The table lists the mean nearest-neighbour distance, density and band gap of 11 crystals of space group F-43m. All values were calculated with LAK in VASP.

```
crystal     mean nearest-neighbour distance (Å)  density (g/cm³)  band gap (eV)
CsKSiF6                                   2.000             3.40          7.959
HfSiO4                                    1.670             3.27          4.865
BaTaSbO6                                  2.087             6.98          3.358
KLaHfTiO6                                 2.152             6.36          2.990
BaSrZrTiO6                                2.183             5.56          2.939
KLaZrTiO6                                 2.156             5.17          2.899
NbRuMo2                                   2.775             9.74          0.000
TiNbMo2                                   2.809             8.09          0.000
NbWMo2                                    2.799            11.52          0.000
AlCu2Ru                                   2.571             8.10          0.000
AlNiCu2                                   2.510             7.25          0.000
```

For the 3 crystals that contain potassium, the band gap averages 4.616 eV. The remaining crystals average 1.395 eV. A trend links the two properties. When the mean nearest-neighbour distance is larger, the band gap is usually smaller. Compare CsKSiF6 with HfSiO4. The mean nearest-neighbour distance of CsKSiF6 is larger, at 2.000 Å against 1.670 Å. But its band gap is larger, at 7.959 eV against 4.865 eV.